Here we have calculated the lattice parameter c and elastic constant C11 for 11 crystals with the hcp structure, using r2SCAN as the method and the unnamed code as the program, and collected the results in a table.

| crystal | c (Å) | C11 (GPa) |
|---|---|---|
| Lu | 5.4536 | 92.81 |
| Sc | 5.1916 | 99.04 |
| Zr | 5.1671 | 152.17 |
| Mg | 5.1067 | 70.52 |
| Ag | 4.7980 | 143.63 |
| Al | 4.6938 | 143.06 |
| Ti | 4.6354 | 187.15 |
| Re | 4.4682 | 644.27 |
| Tc | 4.3832 | 513.29 |
| Os | 4.3198 | 787.88 |
| Ru | 4.2649 | 613.12 |

Of all the crystals listed, Os has the highest elastic constant C11 (787.88 GPa) and Mg the lowest (70.52 GPa). As a rule of thumb for this table, a higher elastic constant C11 mostly comes with a smaller lattice parameter c, even if not every pair of crystals follows it. The comparison of Sc with Mg goes against the trend. Although Sc has the higher elastic constant C11 of the two, 99.04 GPa rather than 70.52 GPa, its lattice parameter c is larger: 5.1916 Å against 5.1067 Å.